**Mean nearest-neighbour distance and band gap in a set of sheets that contain selenium**

The mean nearest-neighbour distance and band gap shown below were not measured but calculated, with PBE in VASP, for 19 sheets that contain selenium.

```
crystal        mean nearest-neighbour distance (Å)  band gap (eV)
Al4GaInSe6                                  2.4734          2.106
ReWSe4                                      2.5291          0.000
W2Mo2Te4SeS3                                2.5354          1.180
ReWTeSe3                                    2.5603          0.000
Hf6TeSeS10                                  2.5660          0.662
Ga2Tl2Se3S                                  2.5860          0.928
TaNbTe2SeS                                  2.5908          0.000
Mg2SnTeSe6                                  2.6138          1.044
HfSn3Te2Se2S4                               2.6402          0.000
Ta4SeS                                      2.6779          0.000
Sn3TeSe2S3                                  2.6788          0.538
Zr2Ti2Te5Se3                                2.6940          0.000
Hf2Sn2Te3Se4S                               2.7107          0.000
SnPbSe2                                     2.7761          1.050
InSbSe3                                     2.7930          0.699
Bi2Sb2Te2SeS3                               2.8065          0.978
Sc2BiSbTe4Se2                               2.8856          0.661
GeBiSbTe2Se2                                2.9167          0.890
Bi2Sb2Te4SeS                                2.9319          0.875
```

If we compare the mean nearest-neighbour distance with the band gap, no clear pattern appears in these data.